Table of formation energy and effective electron mass for crystals that contain oxygen

16 crystals that contain oxygen. Columns: formation energy and effective electron mass. Values calculated with r2SCAN, run in the unnamed plane-wave code.

| crystal | structure | formation energy (eV/atom) | electron mass (mₑ) |
|---|---|---|---|
| ZnCdSn2O6 | R3 | -1.673 | 0.212 |
| Ba2ZrPbO6 | P4/mmm | -2.753 | 0.224 |
| MgZnIn4O8 | F-43m | -1.944 | 0.238 |
| LuScO3 | I4/mcm | -3.553 | 0.384 |
| Mg2VO3 | Immm | -2.715 | 0.389 |
| YGaO3 | R-3 | -2.786 | 0.390 |
| SiSnN2O | Cc | -1.048 | 0.405 |
| BaCaZr2O6 | P4/mmm | -3.501 | 0.522 |
| BaSc2HfO6 | R32 | -3.457 | 0.544 |
| Si2SnO6 | C2 | -2.491 | 0.576 |
| MgSn3O4 | Cm | -1.647 | 0.638 |
| Ba2Sr3Ta2Nb2O15 | P3m1 | -3.264 | 0.820 |
| NbTlO4 | P2/c | -2.040 | 0.882 |
| Ti4SN4O | Cm | -1.753 | 0.998 |
| LaScSi2O7 | C2 | -3.442 | 2.145 |
| LuScSi2O7 | C2 | -3.468 | 2.171 |

In this set, formation energy does not follow effective electron mass in any clear way. The largest effective electron mass belongs to LuScSi2O7 (2.171 mₑ) and the smallest to ZnCdSn2O6 (0.212 mₑ).